### The formation energies of crystals that contain antimony

The formation energies of 11 crystals that contain antimony are listed below. They were computed with GPAW 26.7.0, using LDA. The column with the mean atomic mass is not a computed result. It is derived from the formula.

| crystal | structure | formation energy (eV/atom) | mean atomic mass (u) |
|---|---|---|---|
| Ge2Sb2SeS4 | Cm | −0.3012 | 66 |
| AlSb | wurtzite | −0.1520 | 74 |
| Al2In2SbAs3 | Amm2 | −0.2566 | 79 |
| Zr4Sb5P3 | Pm | −0.7017 | 89 |
| GeSb2Se4 | I-4m2 | −0.1681 | 90 |
| AlGa3Sb4 | Pc | −0.1404 | 90 |
| In2SbP | P-4m2 | −0.1147 | 96 |
| Ga3In2BSb6 | P3m1 | 0.0854 | 98 |
| Ga3InSb4 | P-43m | −0.1185 | 101 |
| AlIn5Sb5P | Cm | −0.1011 | 103 |
| CoOsSb4 | P2/m | −0.1351 | 123 |

The formation energy ranges from −0.7017 eV/atom for Zr4Sb5P3 to 0.0854 eV/atom for Ga3In2BSb6. The formation energy and the mean atomic mass tend to rise together. Where the formation energy is higher, the mean atomic mass is mostly higher too. Ga3In2BSb6 and CoOsSb4 go against this tendency. The formation energy of Ga3In2BSb6 is higher, 0.0854 eV/atom against −0.1351 eV/atom. Yet its mean atomic mass is lower, 98 u against 123 u. AlSb is another exception. Its formation energy is higher than that of Zr4Sb5P3, at −0.1520 eV/atom against −0.7017 eV/atom. Yet its mean atomic mass is lower, at 74 u against 89 u. The mean formation energy is −0.0578 eV/atom for the 3 crystals that contain gallium. It is −0.2413 eV/atom for the remaining crystals.